# Table of mean nearest-neighbour distance, formation energy and minimum direct gap for crystals of space group Pm

Listed here are 15 crystals of space group Pm with their mean nearest-neighbour distance, formation energy and minimum direct gap. These are calculated values, obtained with PBE+D3(BJ) in VASP 6.6.1, not measurements. The mean atomic mass needs no calculation of this kind, since it is fixed by the formula of each crystal.

| crystal | mean nearest-neighbour distance (Å) | formation energy (eV/atom) | minimum direct gap (eV) | mean atomic mass (u) |
|---|---|---|---|---|
| Sb3AsTe4Se2 | 2.856 | −0.12 | 0.20 | 110.85 |
| Bi2Sb2Te2SeS3 | 2.794 | −0.27 | 0.77 | 109.18 |
| Bi2Sb2TeSe3S2 | 2.817 | −0.32 | 0.22 | 109.01 |
| TaGaAs2Br2 | 2.592 | −0.39 | 0.76 | 93.39 |
| PtSn3Se3S5 | 2.542 | −0.45 | 0.68 | 79.04 |
| ScBi2SbTe4Se2 | 2.894 | −0.48 | 0.75 | 125.30 |
| Mo4Te3Se2S3 | 2.495 | −0.64 | 0.91 | 85.06 |
| WMo3Se2S6 | 2.420 | −0.91 | 1.31 | 68.50 |
| NbAlBr2N2 | 2.188 | −0.93 | 1.96 | 51.28 |
| Mo4SeS7 | 2.408 | −0.96 | 1.32 | 57.27 |
| CdSnO2 | 2.140 | −1.13 | 0.97 | 65.78 |
| ZrHfSe3S3 | 2.443 | −1.21 | 0.42 | 75.35 |
| MgSn5O6 | 2.146 | −1.52 | 1.87 | 59.49 |
| ZrHf3Se3S5 | 2.567 | −1.56 | 0.49 | 85.33 |
| Zr4SeS7 | 2.564 | −1.62 | 0.69 | 55.69 |

The formation energy ranges from −1.62 eV/atom for Zr4SeS7 to −0.12 eV/atom for Sb3AsTe4Se2. As a rule, crystals with a higher mean atomic mass also have a higher formation energy, though the tendency is not strict. Compare ZrHf3Se3S5 with NbAlBr2N2: the mean atomic mass of ZrHf3Se3S5 is higher (85.33 u against 51.28 u), while its formation energy is lower (−1.56 eV/atom against −0.93 eV/atom). This runs against the tendency. Mo4Te3Se2S3 and ZrHf3Se3S5 have nearly the same mean atomic mass (85.06 u and 85.33 u), but clearly different formation energies: −0.64 eV/atom and −1.56 eV/atom.